Calculated mean nearest-neighbour distance, formation energy and maximum zone-centre phonon frequency without LO shift of crystals that contain sulfur

The following 9 crystals that contain sulfur were calculated with r2SCAN, using the unnamed plane-wave code. For each crystal the table shows the mean nearest-neighbour distance, formation energy and maximum zone-centre phonon frequency without LO shift.

| crystal | structure | mean nearest-neighbour distance (Å) | formation energy (eV/atom) | max. phonon at Γ, no LO shift (cm⁻¹) |
|---|---|---|---|---|
| Hg4SeS3 | Pmm2 | 2.58 | −0.2314 | 266.7 |
| TiS | NiAs type | 2.48 | −1.6133 | 346.4 |
| In2CuAsS2 | I-4m2 | 2.45 | −0.5364 | 305.4 |
| Zn2HgS3 | I2_12_12_1 | 2.41 | −0.5702 | 336.2 |
| NaNbS3 | R3c | 2.39 | −1.1067 | 463.2 |
| AlAgS2 | P6_3/mmc | 2.37 | −0.8764 | 494.0 |
| LiTaS3 | R3c | 2.36 | −1.1651 | 464.2 |
| MgWS4 | P2/c | 2.32 | −0.7841 | 456.0 |
| Ba2H3S6N | P-62m | 1.78 | −0.7605 | 2636.9 |

The maximum zone-centre phonon frequency without LO shift ranges from 266.7 cm⁻¹ for Hg4SeS3 to 2636.9 cm⁻¹ for Ba2H3S6N. The mean nearest-neighbour distance and the maximum zone-centre phonon frequency without LO shift tend to move in opposite directions here: a larger mean nearest-neighbour distance usually comes with a lower maximum zone-centre phonon frequency without LO shift. Compare AlAgS2 with MgWS4. Although AlAgS2 has the larger mean nearest-neighbour distance (2.37 Å versus 2.32 Å), its maximum zone-centre phonon frequency without LO shift of 494.0 cm⁻¹ is higher than the 456.0 cm⁻¹ of MgWS4.